### Table of band gaps for crystals that contain phosphorus

The table lists band gaps for 12 crystals that contain phosphorus, calculated with PBE in ABINIT. The column for mean atomic mass is derived from the composition alone. The band gaps obtained with PBE are, as a rule, smaller than measured band gaps. Synthesizability is outside the scope of these calculations, and some of the crystals exist only on paper.

| crystal | mean atomic mass (u) | band gap (eV) |
|---|---|---|
| In5AsP4 (I-4m2) | 77.3 | 0.20 |
| AlIn4As2P3 (Cm) | 72.9 | 0.38 |
| Ga3SbAsP (P3m1) | 72.8 | 0.00 |
| ReP3 (Pnma) | 69.8 | 0.16 |
| AlGaIn6P8 (P1) | 64.6 | 0.74 |
| GaSbP2 (P3m1) | 63.4 | 0.00 |
| Al2InP3 (P3m1) | 43.6 | 1.34 |
| Al2GaInP2N2 (Pm) | 41.1 | 0.00 |
| Al2AsP (P-4m2) | 40.0 | 1.28 |
| B5SbP6 (Cm) | 30.1 | 0.00 |
| MgSiP2 (P3m1) | 28.6 | 0.00 |
| GaPO4 (P3_121) | 27.4 | 4.41 |

In this set of crystals, mean atomic mass shows no clear dependence on band gap.